For each of 14 crystals that contain cobalt the table gives volume per atom and maximum zone-centre phonon frequency without LO shift from PET-OMat-S calculations run in UPET.

| crystal | structure | volume per atom (Å³) | max. phonon at Γ, no LO shift (cm⁻¹) |
|---|---|---|---|
| TaCoCuIr | Pmmm | 13.604 | 240 |
| Mg2Co | CdI2 type | 17.078 | 260 |
| Fe5Co4Ni | P4/mmm | 11.471 | 268 |
| CoSiGe | half-Heusler | 13.971 | 287 |
| AlCoNiPt | Pmmm | 12.646 | 306 |
| Al5Co2Pt3 | C2/m | 13.564 | 340 |
| CoNiRu2Si8 | R3m | 14.160 | 357 |
| CoPtSiGe | Pmm2 | 13.897 | 370 |
| CoPtSi2 | P4mm | 13.070 | 389 |
| TlCo3N | Pm-3m | 11.772 | 496 |
| Li2MnCo3O8 | R3m | 9.783 | 635 |
| Co3RuN | C2 | 11.030 | 692 |
| Mg2Co3Ni3C2 | P4mm | 10.865 | 698 |
| Fe2CoPdB4 | Pm | 8.550 | 763 |

Sorting by volume per atom roughly reverses the order by maximum zone-centre phonon frequency without LO shift, with lower maximum zone-centre phonon frequencies without LO shift mostly among crystals of larger volume per atom. Not every pair fits. Although the volume per atom of CoPtSiGe is larger than that of Fe5Co4Ni (13.897 Å³, 11.471 Å³), its maximum zone-centre phonon frequency without LO shift, 370 cm⁻¹, is higher than the 268 cm⁻¹ of Fe5Co4Ni. The largest volume per atom belongs to Mg2Co, at 17.078 Å³, and the smallest volume per atom to Fe2CoPdB4, at 8.550 Å³.